For 18 crystals of space group P4/mmm, the density and mean nearest-neighbour distance given below were calculated with PBE, using Quantum ESPRESSO 7.5.

| crystal | density (g/cm³) | mean nearest-neighbour distance (Å) |
|---|---|---|
| BaHfZn2 | 7.764 | 3.0191 |
| GeSnSe2 | 5.718 | 2.9370 |
| NiCuHg2 | 13.415 | 2.7521 |
| LiBiS2 | 5.317 | 2.7243 |
| Ti2TaRu3 | 10.668 | 2.6841 |
| SrCaCu2Se4 | 4.901 | 2.6376 |
| Al2Cu | 3.996 | 2.5125 |
| IrRuSi4 | 7.286 | 2.4628 |
| FeRuSi4 | 5.342 | 2.3380 |
| LiAlPb2O6 | 6.228 | 2.2621 |
| ScHfN2 | 9.051 | 2.2572 |
| Sr2ZrSnO6 | 5.625 | 2.2305 |
| Zr2AgSbO6 | 6.042 | 2.2191 |
| Ba2HfTiO6 | 7.082 | 2.1937 |
| SrTi2SnO6 | 5.395 | 2.1317 |
| ScVSn2O6 | 5.649 | 2.0882 |
| CoCuO2 | 6.633 | 2.0456 |
| CaHfAl2O6 | 6.125 | 1.9830 |

No clear relation between the mean nearest-neighbour distance and the density is apparent in the table. The mean nearest-neighbour distance is largest for BaHfZn2, at 3.0191 Å, and smallest for CaHfAl2O6, at 1.9830 Å.